## Computed elastic constant C13, elastic constant C12 and volume per atom of selected crystals that contain tellurium

The calculations used PBE+D3(BJ) as implemented in the unnamed code. They were carried out for 14 crystals that contain tellurium. The table gives the resulting elastic constant C13, elastic constant C12 and volume per atom.

| crystal | structure | C13 (GPa) | C12 (GPa) | volume per atom (Å³) |
|---|---|---|---|---|
| Ni2TeSe | P4mm | 31 | 46.3 | 18.0 |
| In2Te3 | R-3m | 29 | 30.9 | 30.0 |
| Bi2Te2Se | R-3m | 26 | 19.5 | 31.7 |
| NbTe2 | CdI2 type | 25 | 26.4 | 25.1 |
| NbWTe2S2 | P-6m2 | 22 | 49.8 | 21.0 |
| ZrWTe2S2 | P-6m2 | 17 | 49.2 | 22.7 |
| Mo2TeSe3 | P-3m1 | 14 | 37.4 | 20.8 |
| Mo4Te3Se3S2 | P3m1 | 14 | 37.5 | 20.6 |
| Nb2Mo2TeSe7 | P3m1 | 14 | 43.3 | 21.0 |
| Ta2Mo2TeSe7 | P3m1 | 12 | 45.5 | 21.1 |
| Ga2TeSe | P3m1 | 12 | 20.5 | 27.3 |
| Al4Te2SeS | P3m1 | 12 | 22.7 | 26.6 |
| GaInTe2 | P6_3mc | 10 | 17.3 | 32.6 |
| AlGaTe2 | P3m1 | 10 | 19.7 | 30.1 |

GaInTe2 has the largest volume per atom of the table, 32.6 Å³. Ni2TeSe has the smallest, 18.0 Å³. In most pairs of crystals, the one with the larger volume per atom has the lower elastic constant C12.

An exception appears with ZrWTe2S2 and Mo2TeSe3. With 22.7 Å³, ZrWTe2S2 has the larger volume per atom, while Mo2TeSe3 has 20.8 Å³. The elastic constant C12 of ZrWTe2S2, 49.2 GPa, is higher than the 37.4 GPa of Mo2TeSe3. Split the table into the 3 crystals that contain gallium and the others. The mean volume per atom is 30.0 Å³ in the first group. It is 23.5 Å³ in the second.